The distance to the site's neighbours and maximum atomic spin moment shown here for 6 point defects in crystals that contain molybdenum come from r2SCAN calculations run in VASP.

| crystal | crystal structure | defect | mean distance to neighbours (Å) | max. spin moment of an atom (μB) |
|---|---|---|---|---|
| MgMoO4 | P2/c | Ta-doped, cell of 24 atoms | 1.92 | 0.20 |
| MoS2 | – | 7.14% Cl, sheet | 2.54 | 0.32 |
| WMoO6 | P4mm | 16.7% N | 1.80 | 0.49 |
| NbCo6Mo | P-6m2 | Pt-doped, cell of 24 atoms | 2.60 | 0.95 |
| W2MoSe2S4 | – | 16.7% Fe, sheet | 2.31 | 1.55 |
| NiMoO4 | P2/c | Cu-doped, cell of 24 atoms | 2.06 | 1.64 |

The distance to the site's neighbours ranges from 1.80 Å for WMoO6 with 16.7% N up to 2.60 Å for Pt-doped NbCo6Mo. Knowing the distance to the site's neighbours of a crystal here doesn't tell you much about its maximum atomic spin moment. The 3 crystals that contain oxygen have a mean distance to the site's neighbours of 1.93 Å, the others one of 2.48 Å.